**Table of elastic constant C33 and elastic constant C11 for crystals that contain phosphorus**

The elastic constant C33 and elastic constant C11 below were calculated for 16 crystals that contain phosphorus with PET-OMat-S, using UPET 0.3.1.

```
crystal     structure  C33 (GPa)  C11 (GPa)
Mg3Hg3As2P        P-6       69.2         70
ZnSi2GeP4         I-4       50.8        104
Hf3P2S3         P-62m      152.2        232
Al2GaP3          P3m1      161.6        153
Cu2GeAsP         P4mm       73.9         84
Ga3In2P5          R3m      142.2        122
Ta3P2C            R32      404.9        326
CuGeP2          I-42d      103.1         95
AlIn6Sb4P3        R3m       87.8         78
Ti4Ni3P8        P-4m2      213.1        232
TaMnP          P4/nmm      392.5        314
Ga5AsP4           R3m      152.9        142
MnPbPF         P4/nmm     1528.4         84
MnFeP          P4/nmm      271.0        288
In4SbAs2P       P-42m       67.4         68
TaVMoP3          P3m1      406.8        281
```

At 326 GPa, the elastic constant C11 of Ta3P2C is the highest in the table. At 68 GPa, that of In4SbAs2P is the lowest. A higher elastic constant C11 tends to go with a higher elastic constant C33. Hf3P2S3 goes against this: its elastic constant C11 is higher than that of MnPbPF (232 GPa against 84 GPa), yet its elastic constant C33 is lower (152.2 GPa against 1528.4 GPa). Averaged over the 3 crystals that contain tantalum, the elastic constant C11 is 307 GPa. For the others it is 135 GPa.